**Calculated minimum optical phonon frequency, shear modulus and elastic constant C33 of crystals that contain platinum**

Table contents: minimum optical phonon frequency, shear modulus and elastic constant C33 of 15 crystals that contain platinum, from MACE-MPA-0 calculations performed with MACE 0.3.16.

\begin{tabular}{lrrrr}
\hline
crystal & structure & min. optical phonon at Γ (cm⁻¹) & shear modulus (GPa) & C33 (GPa) \\
\hline
ScNiPtSi2 & I4mm & 113.3 & 24 & 172.56 \\
Fe9Ni2Pt & P4/mmm & 101.1 & 65 & 221.47 \\
ZrNiPtSi2 & I-4m2 & 99.4 & 75 & 355.97 \\
Co3Ni3PtW & P-4m2 & 99.0 & 112 & 317.68 \\
Ni2PdPt & P4/mmm & 94.7 & 80 & 258.07 \\
Al2CuPt2 & P3m1 & 94.3 & 43 & 261.05 \\
Mn2Ni3Pt3 & P4mm & 93.5 & 95 & 283.85 \\
CoNiPt2Si2 & R3m & 88.9 & 53 & 178.13 \\
CoPtSi4 & I4\_1/amd & 86.7 & 35 & 185.53 \\
CoCuPt & P3m1 & 82.4 & 73 & 305.94 \\
LaFePtGe2 & I-4m2 & 76.6 & 47 & 129.60 \\
NiPd2PtGe2 & P-4m2 & 72.5 & 34 & 270.27 \\
NbPt3 & P6\_3/mmc & 69.0 & 100 & 415.41 \\
MnPtBi & P4\_2/mmc & 52.8 & 25 & 155.19 \\
MnPtAs & P4\_2/mmc & 51.2 & 25 & 189.60 \\
\hline
\end{tabular}

Co3Ni3PtW has the highest shear modulus in the table (112 GPa), and ScNiPtSi2 has the lowest shear modulus (24 GPa). In most cases the shear modulus is higher where the elastic constant C33 is higher. Compared with LaFePtGe2, MnPtAs has a higher elastic constant C33 (189.60 GPa against 129.60 GPa), while its shear modulus is lower (25 GPa against 47 GPa). For Ni2PdPt and Al2CuPt2, elastic constant C33 agrees closely (258.07 GPa against 261.05 GPa), but shear modulus does not (80 GPa against 43 GPa).